Effective electron mass, minimum direct gap and effective hole mass across crystals that contain indium

We look at 6 crystals that contain indium. Their effective electron mass, minimum direct gap and effective hole mass were calculated with AM05. The code was Quantum ESPRESSO 7.5. The crystal structures were relaxed beforehand with PBEsol.

```
crystal,electron mass (mₑ),minimum direct gap (eV),hole mass (mₑ)
GaInO3 (R3c),0.18,1.7,1.53
AlInS3 (P6_3/mmc),0.15,1.2,0.78
YAl2InO6 (R32),0.35,2.3,0.75
Al2GaInN4 (P-42m),0.20,1.9,0.48
AlInAsP (R3m),0.08,0.8,0.16
In4AsP3 (Cm),0.03,0.3,0.07
```

The largest effective electron mass in the table belongs to YAl2InO6. The smallest belongs to In4AsP3. The order by effective electron mass and the order by minimum direct gap are identical here.

A caveat: calculations of this kind cannot tell us if every crystal here can be made. Some are known only on paper.